The table lists the calculated minimum direct gap and electron affinity of 16 films with (0001) faces, obtained with HSE06 in VASP. The crystal structures were relaxed beforehand with PBEsol.

| crystal | crystal structure | film | minimum direct gap (eV) | electron affinity (eV) |
|---|---|---|---|---|
| SnO2(0001) | P3_221 | 8.3 Å | 3.410 | 5.2 |
| In2O3(0001) | R-3c | 7.3 Å | 3.081 | 4.7 |
| Na3Sb(0001) | P6_3/mmc | 4.7 Å | 1.110 | 2.0 |
| Al2O3(0001) | R-3c | 10.8 Å | 6.409 | 1.4 |
| Ge4Br(0001) | – | 13 Å, H-capped, Br at the surface | 0.841 | 4.9 |
| Mg3P2(0001) | P-3m1 | 13.0 Å | 2.609 | 1.8 |
| ScAl3O6(0001) | – | 9 Å, Sc at the surface | 2.820 | 1.2 |
| SiO2(0001) | P3_121 | 12.7 Å | 5.498 | 4.2 |
| GeO2(0001) | P3_221 | 7.6 Å | 4.466 | 5.1 |
| Ge3N4(0001) | P6_3/m | 4.6 Å | 1.474 | 5.4 |
| Li3Bi(0001) | P6_3/mmc | 4.2 Å | 1.340 | 1.9 |
| Sn3N4(0001) | P6_3/m | 5.2 Å | 1.133 | 5.4 |
| TiZnO3(0001) | R-3 | 9.2 Å | 4.986 | 2.7 |
| Ge(0001) | P6_3/mmc | 6.6 Å, H-capped | 1.459 | 3.5 |
| Ge4Cl(0001) | – | 13 Å, H-capped, Cl at the surface | 0.859 | 5.3 |
| Na3Bi(0001) | P6_3/mmc | 19.3 Å | 0.401 | 2.7 |

The minimum direct gap of these crystals shows no clear dependence on their electron affinity. The electron affinity of SnO2(0001) (5.2 eV) is close to that of Ge4Cl(0001) (5.3 eV), while the minimum direct gap is 3.410 eV and 0.859 eV respectively.